**Computed volumes per atom for a set of crystals that contain aluminium**

For 7 crystals that contain aluminium, the volumes per atom were calculated with PBE using VASP 6.6.1, and the results are collected in the following table. The mean atomic mass listed in the table is obtained from the formula, not from the calculations.

| crystal | mean atomic mass (u) | volume per atom (Å³) |
|---|---|---|
| AlH3 (I4_1/amd) | 7.50 | 9.93 |
| Ca2Al2O3 (R-3m) | 26.02 | 15.07 |
| Al3Ni2 (P4/mbm) | 39.67 | 13.31 |
| Zr2AlN3 (P6/mmm) | 41.91 | 13.60 |
| Al2As (P4mm) | 42.96 | 19.84 |
| Al4As3N (P-43m) | 43.34 | 19.45 |
| AlIr3Ge (Pm-3m) | 135.25 | 18.19 |

On the whole, the volume per atom follows the mean atomic mass, with crystals of higher mean atomic mass mostly showing a larger volume per atom. Comparing AlIr3Ge with Al2As shows a departure from the tendency: AlIr3Ge has the higher mean atomic mass (135.25 u versus 42.96 u) but the smaller volume per atom (18.19 Å³ versus 19.84 Å³). The two ends of the range in volume per atom are marked by Al2As, with 19.84 Å³, and by AlH3, with 9.93 Å³.